# Worked example with gallium vacancies and their outward shift of the neighbours, maximum shift of a host atom and density of states near the Fermi level

In this example we computed the outward shift of the neighbours, maximum shift of a host atom and density of states near the Fermi level of 7 gallium vacancies. Every calculation used PBEsol and was run in VASP.

\begin{tabular}{lrrrrr}
\hline
crystal & crystal structure & defect & mean outward shift of neighbours (Å) & max. shift of a host atom (Å) & DOS within 0.4 eV of the Fermi level (states/eV per atom) \\
\hline
SrGa2H2 & P-3m1 & Ga vacancy, cell of 39 atoms & 0.45 & 0.45 & 0.101 \\
GaSnTe2 & P4/mmm & Ga vacancy, cell of 31 atoms & 0.14 & 0.16 & 0.453 \\
SrGa2 & P6/mmm & Ga vacancy, cell of 23 atoms & 0.06 & 0.06 & 0.466 \\
ZrZn2Ga & P4/mmm & Ga vacancy, cell of 31 atoms & -0.02 & 0.03 & 0.428 \\
GaRu3 & P6\_3/mmc & Ga vacancy, cell of 23 atoms & -0.06 & 0.11 & 1.281 \\
AlGa3AsN3 & P3m1 & Ga vacancy (next to 3 N), cell of 31 atoms & -0.06 & 2.15 & 0.147 \\
Ga3Sb2P & P3m1 & Ga vacancy (next to 4 Sb), cell of 23 atoms & -0.38 & 0.40 & 0.318 \\
\hline
\end{tabular}

Looking down the density of states near the Fermi level column, we found the largest value for the Ga vacancy in GaRu3 (1.281 states/eV per atom) and the smallest for the Ga vacancy in SrGa2H2 (0.101 states/eV per atom). As a rule, a higher density of states near the Fermi level went along with a smaller maximum shift of a host atom in this table. The rule was a tendency, and it had exceptions. The trend did not hold for every pair. The Ga vacancy in GaRu3 had the higher density of states near the Fermi level (1.281 states/eV per atom against 0.428 states/eV per atom), yet its maximum shift of a host atom (0.11 Å) was larger than that of the Ga vacancy in ZrZn2Ga (0.03 Å).